**Entropy at 298 K, Poisson's ratio, lattice thermal conductivity at 300 K and basal-plane thermal expansion coefficient at 300 K of crystals of space group R-3m**

We list 8 crystals of space group R-3m in the table below. Each row shows the entropy at 298 K, Poisson's ratio, lattice thermal conductivity at 300 K and basal-plane thermal expansion coefficient at 300 K of one crystal. These values were computed with PBEsol in VASP 6.6.1.

```json
[
  {"crystal": "YCuO2", "entropy at 298 K (J/(K·mol of atoms))": 24.68, "Poisson's ratio": 0.3725, "lattice thermal conductivity at 300 K (W/(m K))": 15.9, "basal-plane thermal expansion coefficient at 300 K (×10⁻⁶/K)": 2.53},
  {"crystal": "Sc2AlInN4", "entropy at 298 K (J/(K·mol of atoms))": 16.89, "Poisson's ratio": 0.2569, "lattice thermal conductivity at 300 K (W/(m K))": 9.1, "basal-plane thermal expansion coefficient at 300 K (×10⁻⁶/K)": 8.77},
  {"crystal": "InTlS2", "entropy at 298 K (J/(K·mol of atoms))": 40.99, "Poisson's ratio": 0.3016, "lattice thermal conductivity at 300 K (W/(m K))": 1.3, "basal-plane thermal expansion coefficient at 300 K (×10⁻⁶/K)": 9.45},
  {"crystal": "NaTlO2", "entropy at 298 K (J/(K·mol of atoms))": 26.69, "Poisson's ratio": 0.2849, "lattice thermal conductivity at 300 K (W/(m K))": 5.4, "basal-plane thermal expansion coefficient at 300 K (×10⁻⁶/K)": 12.83},
  {"crystal": "KYSe2", "entropy at 298 K (J/(K·mol of atoms))": 38.57, "Poisson's ratio": 0.2380, "lattice thermal conductivity at 300 K (W/(m K))": 4.4, "basal-plane thermal expansion coefficient at 300 K (×10⁻⁶/K)": 13.15},
  {"crystal": "RbLuSe2", "entropy at 298 K (J/(K·mol of atoms))": 42.70, "Poisson's ratio": 0.2396, "lattice thermal conductivity at 300 K (W/(m K))": 2.9, "basal-plane thermal expansion coefficient at 300 K (×10⁻⁶/K)": 13.32},
  {"crystal": "Sr2IN", "entropy at 298 K (J/(K·mol of atoms))": 37.06, "Poisson's ratio": 0.2504, "lattice thermal conductivity at 300 K (W/(m K))": 2.8, "basal-plane thermal expansion coefficient at 300 K (×10⁻⁶/K)": 16.98},
  {"crystal": "KBiS2", "entropy at 298 K (J/(K·mol of atoms))": 38.02, "Poisson's ratio": 0.2554, "lattice thermal conductivity at 300 K (W/(m K))": 2.1, "basal-plane thermal expansion coefficient at 300 K (×10⁻⁶/K)": 17.97}
]
```

Crystals with a higher Poisson's ratio mostly have a smaller basal-plane thermal expansion coefficient at 300 K. Compare KBiS2 with KYSe2. The Poisson's ratio is higher for KBiS2 (0.2554 against 0.2380). The basal-plane thermal expansion coefficient at 300 K is larger for KBiS2 (17.97 ×10⁻⁶/K against 13.15 ×10⁻⁶/K). This runs against the tendency. Among these crystals, the Poisson's ratio is highest for YCuO2 (0.3725). It is lowest for KYSe2 (0.2380). Compare Sc2AlInN4 with KBiS2. Their Poisson's ratio is close, at 0.2569 and 0.2554. Their basal-plane thermal expansion coefficient at 300 K is clearly different, at 8.77 ×10⁻⁶/K and 17.97 ×10⁻⁶/K.